Calculations with PBE+U in VASP give the net spin moment per atom and formation energy of the 12 crystals that contain copper listed in the table below. The mean atomic mass needs no calculation of this kind, since the formula determines it.

```
crystal            net moment per atom (μB)  mean atomic mass (u)  formation energy (eV/atom)
V2Cu2TeO6 (C2/m)                       0.36                  41.1                       -1.62
Ti2MnCuF11 (C2/m)                      0.33                  28.2                       -3.22
MnCu2S3O9 (P-1)                        0.27                  28.1                       -1.48
Ti2MnCu2F14 (Cm)                       0.26                  28.6                       -2.98
MnCuF6 (P4_2nm)                        0.25                  29.1                       -2.23
LiV2Cu3F12 (Cmmm)                      0.11                  29.3                       -2.52
V3MnCu4O8 (R-3m)                       0.10                  36.9                       -1.52
CoCuW2O8 (C2/c)                        0.00                  51.5                       -1.82
GdMgCu5 (Pnma)                         0.00                  71.3                       -0.19
KGd2CuS4 (Cmcm)                        0.00                  68.2                       -1.89
BaNiCuF7 (C2)                          0.00                  39.3                       -2.68
EuCuP2 (Pnma)                          0.00                  69.4                       -0.63
```

Crystals with a higher mean atomic mass tend to have a smaller net spin moment per atom, though the rule is not without exceptions. Compare V2Cu2TeO6 with MnCuF6. The mean atomic mass is 41.1 u for V2Cu2TeO6 and 29.1 u for MnCuF6, so that of V2Cu2TeO6 is higher. Even so, the net spin moment per atom of V2Cu2TeO6, 0.36 μB, is larger than that of MnCuF6, 0.25 μB. It is useful to split the table. The 5 crystals that contain manganese average 0.24 μB in net spin moment per atom, while the others average 0.07 μB.